### Worked example with crystals of space group F-43m that contain silver: elastic constant C11 and Poisson's ratio

Below you will find 10 crystals of space group F-43m that contain silver. Their elastic constant C11 and Poisson's ratio were calculated with PET-OMat-S, and UPET was the program used.

```
crystal,C11 (GPa),Poisson's ratio
Li2InAg,51.4,0.299
MgTiTlAg,83.9,0.349
ErYCdAg,84.6,0.311
ScAlCdAg,84.7,0.352
MgZrTlAg,85.7,0.372
MgHfTlAg,88.1,0.372
CuAgPtSn,121.4,0.444
ZrAg5,136.1,0.318
AlFeNiAg,140.1,0.414
AlAgPtRu,203.3,0.384
```

The highest Poisson's ratio belongs to CuAgPtSn, at 0.444. At the other end sits Li2InAg, whose Poisson's ratio of 0.299 is the lowest in the table. One trend stands out: when the Poisson's ratio is higher, the elastic constant C11 is in most cases higher too. Looking closely, MgZrTlAg and ZrAg5 do not fit the pattern. The Poisson's ratio is 0.372 for MgZrTlAg and 0.318 for ZrAg5, while the elastic constant C11 is 85.7 GPa for MgZrTlAg and 136.1 GPa for ZrAg5, so the elastic constant C11 of MgZrTlAg is lower.